Computed values of density of states near the Fermi level, change in volume per atom and distance to the site's neighbours for point defects in crystals that contain silicon

For 9 point defects in crystals that contain silicon, the density of states near the Fermi level, change in volume per atom and distance to the site's neighbours were calculated with r2SCAN, using VASP. The results are given in the table below.

| crystal | crystal structure | defect | DOS within 0.4 eV of the Fermi level (states/eV per atom) | change in volume (%) | mean distance to neighbours (Å) |
|---|---|---|---|---|---|
| Ti2TaNbSi4 | Pmmm | Ge-doped, cell of 32 atoms | 0.453 | 0.62 | 2.86 |
| HfTiSi2Ge2 | F222 | 25% Sc | 0.356 | 0.33 | 2.80 |
| Si4GeC3 | P-43m | P-doped, cell of 32 atoms | 0.040 | -1.59 | 2.18 |
| ZrCuSi2 | P4/nmm | Ga-doped, cell of 32 atoms | 0.394 | 0.48 | 2.76 |
| Hf3Si2 | P4/mbm | Ti-doped, cell of 30 atoms | 0.625 | -0.80 | 2.71 |
| PdPt2IrSi4 | Pm | 6.25% Ge | 0.223 | 0.58 | 2.63 |
| W4Si5Ge3 | Amm2 | 5% Al | 0.182 | 0.28 | 2.66 |
| Ni2PtIrSi4 | Pm | 6.25% As | 0.271 | 0.88 | 2.56 |
| Ti3WSi4 | Pmm2 | Mn-doped, cell of 32 atoms | 0.516 | -1.43 | 2.70 |

Crystals with a larger distance to the site's neighbours tend to have a higher density of states near the Fermi level as well. The tendency does not hold for every pair. For HfTiSi2Ge2 with 25% Sc, the distance to the site's neighbours is larger than for Mn-doped Ti3WSi4 (2.80 Å and 2.70 Å), but the density of states near the Fermi level is lower (0.356 states/eV per atom and 0.516 states/eV per atom). Among the crystals listed, 3 contain titanium. Their mean distance to the site's neighbours is 2.79 Å, compared with 2.58 Å for the rest. Of all crystals listed, Ge-doped Ti2TaNbSi4 has the largest distance to the site's neighbours (2.86 Å), while P-doped Si4GeC3 has the smallest (2.18 Å).